Each row gives one of 9 films that contain aluminium. The columns hold the band gap, electron affinity and surface energy, as calculated with PBE in Quantum ESPRESSO 7.5.

| crystal | crystal structure | film | band gap (eV) | electron affinity (eV) | surface energy (J/m²) |
|---|---|---|---|---|---|
| AlBN2(010) | Cm | 4.0 Å | 1.15 | 3.66 | 2.5 |
| Y2ScAlN4(11-20) | R-3m | 8.2 Å | 0.49 | 2.53 | 2.1 |
| AlAgO2(11-20) | R-3m | 8.7 Å | 1.40 | 3.86 | 1.1 |
| Sc2AlN3(110) | I4/mmm | 6.6 Å | 0.88 | 2.74 | 1.0 |
| AlGa2P3(11-20) | P3m1 | 7.8 Å | 1.34 | 4.17 | 0.8 |
| Al2AsP(11-20) | P3m1 | 7.9 Å | 1.83 | 3.83 | 0.7 |
| AlGaPN(11-20) | R3m | 7.1 Å | 0.98 | 4.43 | 0.5 |
| AlGa2SbAs2(11-20) | P3m1 | 8.4 Å | 0.95 | 3.95 | 0.5 |
| Al3Ga2Sb4As(100) | Imm2 | 4.3 Å | 0.81 | 4.16 | 0.4 |

AlBN2(010) has the highest surface energy in the table, at 2.5 J/m². Al3Ga2Sb4As(100) has the lowest, at 0.4 J/m². Crystals with a higher surface energy mostly have a smaller electron affinity. The tendency has exceptions. AlGa2P3(11-20) and AlGa2SbAs2(11-20) do not fit the tendency. The surface energy is 0.8 J/m² for AlGa2P3(11-20) and 0.5 J/m² for AlGa2SbAs2(11-20). The electron affinity is 4.17 eV for AlGa2P3(11-20) and 3.95 eV for AlGa2SbAs2(11-20), so the electron affinity of AlGa2P3(11-20) is larger.